Maximum zone-centre phonon frequency without LO shift and lattice parameter a of crystals of space group P-31m

For 8 crystals of space group P-31m, the maximum zone-centre phonon frequency without LO shift and lattice parameter a were calculated with PBEsol using Quantum ESPRESSO, and the results are given below.

| crystal | max. phonon at Γ, no LO shift (cm⁻¹) | a (Å) |
|---|---|---|
| CaTa2O6 | 748.72 | 5.264 |
| PbAs2O6 | 710.61 | 4.909 |
| LiGaPb2O6 | 659.51 | 5.378 |
| SrSb2O6 | 639.33 | 5.312 |
| CaSb2O6 | 638.49 | 5.277 |
| BaSb2O6 | 633.91 | 5.347 |
| SnSb2O6 | 618.43 | 5.338 |
| SrBi2O6 | 556.81 | 5.587 |

In general, a higher maximum zone-centre phonon frequency without LO shift goes with a smaller lattice parameter a in this table, although the relation does not hold for every pair. One deviation is found for LiGaPb2O6 and CaSb2O6. The maximum zone-centre phonon frequency without LO shift is 659.51 cm⁻¹ for LiGaPb2O6 and 638.49 cm⁻¹ for CaSb2O6, while the lattice parameter a is 5.378 Å and 5.277 Å, so the lattice parameter a of LiGaPb2O6 is larger despite its higher maximum zone-centre phonon frequency without LO shift.